Ionisation energy and minimum direct gap across films with (100) faces

The ionisation energy and minimum direct gap of 20 films with (100) faces were calculated with PBEsol in VASP 6.6.1 and are gathered in the table that follows.

| crystal | crystal structure | film | ionisation energy (eV) | minimum direct gap (eV) |
|---|---|---|---|---|
| NaScZn4N4(100) | P2/m | 11.5 Å | 3.7 | 0.8 |
| Si5C(100) | I-4m2 | 3.6 Å, H-capped | 4.3 | 0.8 |
| Si3GeSn2(100) | Imm2 | 8.2 Å, H-capped | 4.5 | 0.8 |
| Si2Sn(100) | I-4m2 | 6.1 Å, H-capped | 4.6 | 0.9 |
| SiSn(100) | Ama2 | 8.4 Å, H-capped | 4.6 | 1.0 |
| AlCuO2(100) | Pna2_1 | 5.2 Å | 4.7 | 0.9 |
| In3SbP2(100) | I-4m2 | 10.8 Å | 4.7 | 0.5 |
| Ga3In2As5(100) | C2 | 13.9 Å | 4.7 | 0.9 |
| KLiZnS2(100) | I-4m2 | 3.9 Å | 4.8 | 2.6 |
| Zn5TeSeS3(100) | Imm2 | 7.9 Å | 5.2 | 1.5 |
| Al2In3P5(100) | I-4m2 | 4.0 Å | 5.4 | 1.6 |
| Zn3CdHgSe5(100) | Imm2 | 4.1 Å | 5.5 | 1.7 |
| Zn5SeS4(100) | Imm2 | 5.7 Å | 5.9 | 2.4 |
| LiGaS2(100) | Pmn2_1 | 17.1 Å | 6.0 | 2.2 |
| AgBiSCl2(100) | Cmcm | 6.0 Å | 6.1 | 1.8 |
| ZnSiO3(100) | C2/m | 11.8 Å | 6.4 | 1.5 |
| SnO2(100) | – | 11 Å, O at the surface | 7.3 | 1.2 |
| ZrO2(100) | – | 10 Å, O at the surface | 7.3 | 3.5 |
| CsScF4(100) | I-4m2 | 12.2 Å | 7.8 | 5.7 |
| HfTiO4(100) | C2 | 4.8 Å | 8.0 | 3.9 |

On the whole, the ionisation energy follows the minimum direct gap. Where the minimum direct gap is larger, the ionisation energy is usually higher too. Compare KLiZnS2(100) with SnO2(100). The former has the larger minimum direct gap, 2.6 eV against 1.2 eV, but its ionisation energy is lower, 4.8 eV against 7.3 eV. No crystal here exceeds CsScF4(100) in minimum direct gap, and none falls below In3SbP2(100), whose value of 0.5 eV compares with 5.7 eV for CsScF4(100).